Crystals that contain germanium: minimum optical phonon frequency, volume per atom and maximum zone-centre phonon frequency without LO shift

For 11 crystals that contain germanium, the minimum optical phonon frequency, volume per atom and maximum zone-centre phonon frequency without LO shift were calculated with LDA. The calculations were run in CP2K 2026.2, and the results are collected in the table.

```
crystal,structure,min. optical phonon at Γ (cm⁻¹),volume per atom (Å³),"max. phonon at Γ, no LO shift (cm⁻¹)"
GeBiSbSe4,I-4m2,-125.7,25.651,136
Cu2HgGeTe4,I-42m,38.6,27.649,222
GeSb2S4,I-4m2,-158.8,22.086,225
Tl2Ge2Br3Cl3,P-4m2,-86.8,27.943,226
CaGe,Cmcm,91.2,23.526,226
CoNiGe4,R-3m,75.2,14.355,247
Cs2GeSnCl6,P4/mmm,-113.0,29.465,250
MnCo2Ge,Heusler,223.8,10.935,283
Ni3Ge,Cu3Au type,168.0,10.590,308
GeSeS,C2/m,84.0,20.123,348
Si2Ge,C2/m,103.6,20.243,510
```

A tendency can be seen for the minimum optical phonon frequency to be lower in crystals whose volume per atom is larger. This does not hold for every pair. Cu2HgGeTe4 has a larger volume per atom than GeSb2S4 (27.649 Å³ against 22.086 Å³), but a higher minimum optical phonon frequency (38.6 cm⁻¹ against −158.8 cm⁻¹). Imaginary phonon frequencies are given as negative values in this table, and their presence indicates that the structure is not stable as it stands.